Calculated density and volume per atom of crystals of space group Cmmm

In a series of GPAW calculations with PBE, the density and volume per atom were determined for 7 crystals of space group Cmmm, and the table summarizes the outcome.

| crystal | density (g/cm³) | volume per atom (Å³) |
|---|---|---|
| NbSO | 5.005 | 15.59 |
| CeNi4Si | 8.011 | 13.92 |
| ZrHfCo4Ge4 | 8.997 | 14.69 |
| ZrV | 6.488 | 18.19 |
| Ir3O8 | 9.215 | 11.54 |
| LaNbO4 | 5.469 | 14.97 |
| TaNb3O8 | 6.812 | 11.94 |

At the upper end of the volume per atom values stands ZrV with 18.19 Å³, and at the lower end stands Ir3O8 with 11.54 Å³. On the whole, the volume per atom is smaller where the density is higher, even if not every pair of crystals follows this pattern. Not all crystals follow the trend, as ZrHfCo4Ge4 and TaNb3O8 show. The density is higher for ZrHfCo4Ge4 (8.997 g/cm³ versus 6.812 g/cm³), but the volume per atom of ZrHfCo4Ge4, 14.69 Å³, is larger than that of TaNb3O8, 11.94 Å³. Although ZrHfCo4Ge4 has the larger volume per atom, it is the denser of the two, because its atoms are heavier on average: 79.60 u against 48.97 u for TaNb3O8. As density is the mean atomic mass divided by the volume per atom, this difference in mass accounts for the result.